For 7 crystals that contain oxygen I ran r2SCAN calculations in VASP 6.6.1. The table gives the resulting band gap and effective electron mass. The geometries come from an earlier PBEsol relaxation.

```
crystal     structure  band gap (eV)  electron mass (mₑ)
Si3SnO8          Cmmm            4.2               0.369
Mg3CdO4          P3m1            1.7               0.386
HfSi2SnO8          Pm            3.0               0.526
SnSiO4         C222_1            3.6               0.537
Sr3Hf2PbO9      P-3m1            3.7               0.560
LaYHf2O7         Imma            4.4               0.721
Sr2HfTiO6        Amm2            3.1               2.422
```

The band gap does not track the effective electron mass here, as far as I can see. LaYHf2O7 has the largest band gap in the table, 4.4 eV. Mg3CdO4 has the smallest, 1.7 eV.